The table below lists the band gap, density and volume per atom of 9 crystals that contain titanium, which I calculated with PBEsol in ABINIT.

| crystal | band gap (eV) | density (g/cm³) | volume per atom (Å³) |
|---|---|---|---|
| TiO2 (P3_121) | 3.40 | 2.2 | 19.74 |
| ZrTiO4 (C2/m) | 2.74 | 4.4 | 12.70 |
| TiO2 (P4_2/nmc) | 2.48 | 4.6 | 9.64 |
| Ti2O3 (R-3c) | 0.00 | 4.7 | 10.20 |
| TiSnSe4 (P222_1) | 0.71 | 4.7 | 28.15 |
| TiGeO4 (Pnc2) | 2.49 | 5.3 | 9.68 |
| TiNbMo2 (C2/m) | 0.00 | 8.7 | 15.89 |
| Ti3Au (Pm-3n) | 0.00 | 8.8 | 16.01 |
| HfTi (R-3m) | 0.00 | 9.8 | 19.27 |

Band gap and density broadly move in opposite directions. Most crystals with a larger band gap have a lower density. I find that TiGeO4 and Ti2O3 break the tendency. TiGeO4 has the larger band gap (2.49 eV to 0.00 eV), while its density, 5.3 g/cm³, is higher than that of Ti2O3, 4.7 g/cm³. Taking only the 5 crystals that contain oxygen, I get a mean band gap of 2.22 eV, compared with 0.18 eV for all other entries.

Measured band gaps are usually larger than those calculated with PBEsol.